In the table that follows, each of 14 crystals of 5 elements is listed with its formation energy, effective hole mass, density and volume per atom, as calculated in SIESTA with WC.

```
crystal,structure,formation energy (eV/atom),hole mass (mₑ),density (g/cm³),volume per atom (Å³)
ZrTiSi2N4O2,P1,-1.91,1.83,3.3,14.402
Mg2ZnCdSeS3,Cm,-1.09,0.48,3.6,23.154
ScAlGaInS6,R3,-1.10,1.07,3.8,19.666
Zr2HfTiS6O2,C2,-1.78,0.68,4.1,21.279
MgZn2CdSeS3,Cm,-0.93,0.41,4.2,22.128
Li3AlGa2SO5,P1,-2.05,1.04,4.2,9.954
Mg2ZnAl3Sb3Te3,Cm,-0.36,0.20,4.2,30.932
MgZn2Al3Sb3Te3,Cm,-0.27,0.19,4.5,30.136
Zr2HfTiS4O4,C2,-2.29,0.32,4.7,17.577
ZnCd3TeSeS2,Pm,-0.53,0.20,5.2,26.821
ScAlGaInSe6,R3,-0.87,0.94,5.3,23.027
Zn4Si2GeSnN8,P1,-0.65,0.62,5.7,11.404
YScAlInN4,P2/m,-1.39,0.80,5.9,11.684
BaSrTiSnO6,Pmmm,-2.85,1.12,6.2,13.111
```

The volume per atom ranges from 9.954 Å³ for Li3AlGa2SO5 up to 30.932 Å³ for Mg2ZnAl3Sb3Te3. Broadly speaking, the crystals with a larger volume per atom are also those with a higher formation energy, though the link is a tendency rather than a rule. One exception is Zr2HfTiS6O2 compared with Zn4Si2GeSnN8. Its volume per atom of 21.279 Å³ exceeds the 11.404 Å³ of Zn4Si2GeSnN8, while its formation energy of -1.78 eV/atom is lower than the -0.65 eV/atom of Zn4Si2GeSnN8.